Here we compare band gaps for 9 crystals that contain indium. The values come from calculations with r2SCAN, run in VASP. The calculations do not give the mean atomic mass. It follows directly from the formula.

| crystal | structure | mean atomic mass (u) | band gap (eV) |
|---|---|---|---|
| InTlBi2 | P3m1 | 184.3 | 0.0 |
| GaIn4P5 | Imm2 | 68.4 | 1.1 |
| GaInSbAs | P3m1 | 95.3 | 0.0 |
| Al3InAsP3 | Pmm2 | 45.5 | 1.7 |
| AlGa2In2P5 | R3m | 55.1 | 1.2 |
| Al2GaInN4 | I-4 | 36.8 | 2.6 |
| AlIn4BBi4P2 | C222 | 116.2 | 0.0 |
| InNiAg2 | P3m1 | 97.3 | 0.0 |
| In2SbP | P-4m2 | 95.6 | 0.2 |

Crystals with a larger band gap mostly have a lower mean atomic mass. The trend is not strict. One exception is In2SbP compared with GaInSbAs. The band gap of In2SbP is larger (0.2 eV against 0.0 eV). Its mean atomic mass, 95.6 u, is still higher than the 95.3 u of GaInSbAs. The 4 crystals that contain aluminium have a mean band gap of 1.4 eV. The others average 0.3 eV.